This section collects the maximum gap near the Fermi level, change in volume per atom and distance to the site's neighbours of 9 lanthanum-doped crystals. Every value was obtained from PBEsol calculations carried out in VASP 6.6.1.

```
crystal,crystal structure,defect,max. gap near the Fermi level (eV),change in volume (%),mean distance to neighbours (Å)
Ba4Ta2O9,P6_3/m,"La-doped, cell of 30 atoms",3.830,-4.1,2.37
Zr3HfO8,Amm2,"La-doped, cell of 24 atoms",4.004,5.0,2.39
HfO2,Pca2_1,"La-doped, cell of 24 atoms",4.179,5.3,2.39
Sc2Si2O7,C2/m,"La-doped, cell of 33 atoms",4.555,2.8,2.44
Sr5CdO6,Pmmm,"La-doped, cell of 24 atoms",1.895,2.5,2.45
SrH2,Pnma,"La-doped, cell of 24 atoms",2.562,-0.7,2.46
YH3O3,P6_3,"La-doped, cell of 28 atoms",3.957,4.2,2.57
MgZn2Te3,P3m1,"La-doped, cell of 24 atoms",1.072,3.3,3.05
SrCd2As2,P-3m1,"La-doped, +1.2% biaxial strain in the (0001) plane, cell of 30 atoms",0.244,-0.9,3.10
```

Of the crystals listed, La-doped SrCd2As2 has the largest distance to the site's neighbours (3.10 Å), while the smallest distance to the site's neighbours belongs to La-doped Ba4Ta2O9 (2.37 Å). Sorting the crystals by distance to the site's neighbours reveals a general tendency for the maximum gap near the Fermi level to be smaller where the distance to the site's neighbours is larger. Comparing La-doped Sc2Si2O7 with La-doped Ba4Ta2O9 shows a departure from the tendency: La-doped Sc2Si2O7 has the larger distance to the site's neighbours (2.44 Å versus 2.37 Å) but the larger maximum gap near the Fermi level (4.555 eV versus 3.830 eV).